# Formation energy and mean nearest-neighbour distance of crystals that contain aluminium from calculation

We calculated the formation energy and mean nearest-neighbour distance of 9 crystals that contain aluminium with PBEsol in VASP 6.6.1. The results are collected in the table. The mean atomic mass is not a calculated result but follows directly from the formula.

| crystal | formation energy (eV/atom) | mean nearest-neighbour distance (Å) | mean atomic mass (u) |
|---|---|---|---|
| Zr5Al2C3 (R-3m) | -0.773 | 2.42 | 54.61 |
| LiTi2AlO6 (Pmm2) | -2.759 | 1.79 | 22.57 |
| AlGaAg2O4 (R-3m) | -1.687 | 1.99 | 47.06 |
| Lu2AlFeO6 (I4/m) | -2.757 | 1.94 | 52.88 |
| TiAlAgRu (I-4m2) | -0.284 | 2.64 | 70.95 |
| YAlNi (P-62m) | -0.611 | 2.66 | 58.19 |
| Al3Pt (P-6m2) | -0.391 | 2.65 | 69.01 |
| GaAlAs2 (Cm) | -0.364 | 2.46 | 61.64 |
| Na4AlAgSn2 (C2/m) | -0.136 | 2.96 | 58.03 |

The mean nearest-neighbour distance and the formation energy tend to rise together: a larger mean nearest-neighbour distance usually comes with a higher formation energy. YAlNi does not follow this tendency: its mean nearest-neighbour distance is larger than that of TiAlAgRu (2.66 Å compared with 2.64 Å), yet its formation energy is lower (-0.611 eV/atom compared with -0.284 eV/atom). The mean nearest-neighbour distance ranges from 1.79 Å for LiTi2AlO6 to 2.96 Å for Na4AlAgSn2.